For 9 crystals of four elements we have calculated the shear modulus, transverse speed of sound and formation energy with PET-OMat-S, using UPET, and the results are collected in the following table. The mean atomic mass in the table is not a result of the calculations. It follows directly from the formula.

| crystal | structure | shear modulus (GPa) | mean atomic mass (u) | transverse speed of sound (km/s) | formation energy (eV/atom) |
|---|---|---|---|---|---|
| TaNbCN | Pma2 | 148.0 | 75.0 | 3.62 | -0.8162 |
| NbCrAlC | P-6m2 | 102.5 | 46.0 | 4.20 | -0.3114 |
| MnFeNi5Ir | Pmm2 | 95.4 | 74.6 | 3.00 | -0.0962 |
| Fe3Ni4Pd2Pt3 | Pmm2 | 82.7 | 100.0 | 2.56 | -0.1245 |
| AlFeNiIr | Pmmm | 76.8 | 83.4 | 2.66 | -0.3818 |
| Co2NiRuSi8 | P2/m | 48.9 | 41.9 | 3.09 | -0.3855 |
| Mg6Te4SeS | Cm | 32.7 | 63.9 | 2.73 | -0.9404 |
| LaZn2AlAs | P4/nmm | 22.4 | 74.3 | 1.94 | -0.4659 |
| Rb2Pt3Se2S2 | Cmmm | 5.3 | 108.7 | 0.90 | -0.6914 |

- The transverse speed of sound spans a range from 0.90 km/s for Rb2Pt3Se2S2 up to 4.20 km/s for NbCrAlC.
- On the whole, the shear modulus is higher where the transverse speed of sound is higher. This is a tendency, not a strict law.
- Exceptions exist, and Co2NiRuSi8 and Fe3Ni4Pd2Pt3 provide one. Although Co2NiRuSi8 has the higher transverse speed of sound of the two, 3.09 km/s against 2.56 km/s, its shear modulus of 48.9 GPa is lower than that of Fe3Ni4Pd2Pt3, 82.7 GPa.